Crystals of three elements: densities

The densities given here for 14 crystals of three elements are computed values. They come from PBEsol calculations carried out with VASP 6.6.1. The mean atomic mass in the table comes from the formula alone. No calculation was needed for it.

```
crystal               mean atomic mass (u)  density (g/cm³)
PbICl (half-Heusler)                 123.2             6.07
Ta2MnFe (P4/mmm)                     118.2            14.18
Sc2Ge2Te5 (P-3m1)                     97.0             5.83
TaSeN (C2/m)                          91.3             7.84
Pd3AsP (Pmm2)                         85.0             7.99
Cd3SeS2 (Imm2)                        80.1             5.13
SiGe2Sn (Pmm2)                        73.0             4.89
YTaO4 (C2/m)                          55.6             6.11
BaCO3 (C2/m)                          39.5             4.21
Mn2SO3 (Pmc2_1)                       31.7             4.35
Li3InO2 (Cmce)                        27.9             3.59
TiSO4 (Cmmm)                          24.0             3.97
K2CO3 (P6_3/mmc)                      23.0             2.34
Na7LiO8 (C2/m)                        18.5             2.58
```

Crystals with a higher density tend to have a higher mean atomic mass. The trend is not strict. The trend does not hold for Pd3AsP and PbICl. Pd3AsP has a higher density than PbICl (7.99 g/cm³ and 6.07 g/cm³). Its mean atomic mass of 85.0 u is still lower than the 123.2 u of PbICl. Despite heavier atoms, PbICl is less dense than Pd3AsP. The larger volume per atom of PbICl is the cause. It amounts to 33.7 Å³, against 17.7 Å³ for Pd3AsP, and density is mean atomic mass over volume per atom. Of all crystals listed, Ta2MnFe has the highest density (14.18 g/cm³). K2CO3 has the lowest density (2.34 g/cm³).